Computed minimum direct gap, electron affinity and ionisation energy for films with (010) faces that contain nitrogen

For 12 films with (010) faces that contain nitrogen, the table lists the minimum direct gap, electron affinity and ionisation energy as computed with PBE. I ran all calculations in GPAW 26.7.0. All structures were relaxed with PBEsol prior to the calculations reported here.

```
crystal           crystal structure                     film  minimum direct gap (eV)  electron affinity (eV)  ionisation energy (eV)
Zn2NCl(010)                  Pna2_1                   10.9 Å                     2.33                   4.094                     6.3
Ge2SiN4(010)                 P2_1/m                    7.6 Å                     1.04                   4.824                     5.9
Al2GaN3(010)                      –  14 Å, Al at the surface                     2.59                   3.257                     5.6
Al2GaInN4(010)                    –  12 Å, Ga at the surface                     1.56                   4.141                     5.5
CsCNO(010)                     Pnma                    9.6 Å                     4.43                   1.144                     5.5
AlGaB2N4(010)                    Cm                    7.1 Å                     2.09                   3.143                     5.2
InAlN2(010)                       –  12 Å, In at the surface                     1.17                   4.126                     5.1
AlB3PN3(010)                     Cm                    7.0 Å                     0.90                   4.143                     5.0
CaMgC2N4(010)                  C2/m                    6.9 Å                     3.39                   1.663                     5.0
Al4Ga3In2N9(010)                  –  14 Å, In at the surface                     0.33                   4.183                     4.5
ScInN2(010)                       –   9 Å, Sc at the surface                     1.91                   2.671                     4.1
Y2Al4Ga3N9(010)                   –   14 Å, Y at the surface                     1.10                   1.792                     2.9
```

I find the largest minimum direct gap for CsCNO(010) and the smallest for Al4Ga3In2N9(010), at 4.43 eV and 0.33 eV respectively. In general, the minimum direct gap is smaller where the electron affinity is larger, although the trend is not strict. An exception is found for Zn2NCl(010) and Y2Al4Ga3N9(010): the electron affinity of Zn2NCl(010) is larger (4.094 eV against 1.792 eV), yet its minimum direct gap is larger (2.33 eV against 1.10 eV). The mean minimum direct gap is 1.39 eV for the 7 crystals that contain aluminium and 2.62 eV for those that do not.